Comparison of crystals with the rock-salt structure by transverse speed of sound, longitudinal speed of sound, lattice parameter a and elastic constant C44

This entry collects 9 crystals with the rock-salt structure. For each one, the transverse speed of sound, longitudinal speed of sound, lattice parameter a and elastic constant C44 were calculated with MACE-MPA-0, and the runs were done in MACE.

| crystal | transverse speed of sound (km/s) | longitudinal speed of sound (km/s) | a (Å) | C44 (GPa) |
|---|---|---|---|---|
| LaBi | 2.01 | 3.4 | 6.68 | 23.0 |
| LaSb | 2.27 | 3.9 | 6.56 | 22.2 |
| LaAs | 2.68 | 4.5 | 6.20 | 33.0 |
| CdTe | 1.66 | 3.2 | 6.14 | 16.6 |
| LaP | 3.05 | 5.1 | 6.06 | 39.8 |
| LaS | 2.65 | 4.9 | 5.88 | 23.4 |
| LaN | 3.01 | 5.5 | 5.30 | 68.6 |
| VC | 5.82 | 10.3 | 4.16 | 158.1 |
| VN | 3.83 | 8.1 | 4.07 | 66.6 |

The highest transverse speed of sound in the table belongs to VC, at 5.82 km/s. At the other end, CdTe has the lowest transverse speed of sound, at 1.66 km/s. As a rough rule in this set, the higher the longitudinal speed of sound, the higher the transverse speed of sound, with some pairs breaking the pattern. Compare LaS with LaAs. The longitudinal speed of sound is 4.9 km/s for LaS and 4.5 km/s for LaAs, so LaS has the higher longitudinal speed of sound. Even so, its transverse speed of sound is lower: 2.65 km/s against 2.68 km/s. If you separate out the 6 crystals that contain lanthanum, their mean transverse speed of sound comes to 2.61 km/s. The remaining crystals have a mean of 3.77 km/s. Along the series LaN 3.01 km/s, LaP 3.05 km/s, LaAs 2.68 km/s, LaSb 2.27 km/s, LaBi 2.01 km/s, only one element changes, moving down a group of the periodic table, but the transverse speed of sound neither rises nor falls all the way.